For 7 crystals that contain silicon, density, minimum optical phonon frequency and bulk modulus were calculated with PET-OMat-S using UPET and are tabulated below.

| crystal | density (g/cm³) | min. optical phonon at Γ (cm⁻¹) | bulk modulus (GPa) |
|---|---|---|---|
| NiPt2RuSi4 (Pm) | 9.7 | 79.2 | 179.26 |
| Ni3Pd3Si2Ge (Pm) | 8.7 | 88.7 | 167.48 |
| NiPd3Si3Ge (Pm) | 7.5 | 93.3 | 139.08 |
| Co3WSi8 (Cmmm) | 5.8 | -158.4 | 152.35 |
| CoPd2Si6 (P-3m1) | 5.4 | 51.9 | 134.48 |
| Zr4Si7Ge (C2) | 5.2 | 91.2 | 117.17 |
| VCoSi4 (R-3m) | 4.4 | 108.2 | 141.75 |

Bulk modulus and density tend to rise together. VCoSi4 is an exception: its bulk modulus is higher than that of CoPd2Si6 (141.75 GPa against 134.48 GPa), yet its density is lower (4.4 g/cm³ against 5.4 g/cm³). At 9.7 g/cm³, the density of NiPt2RuSi4 is the highest density in the table. At 4.4 g/cm³, that of VCoSi4 is the lowest density. Mean density: 8.6 g/cm³ for the 3 crystals that contain nickel, 5.2 g/cm³ for the rest. The table gives imaginary frequencies as negative values. Any such value means that the structure is not stable in this form.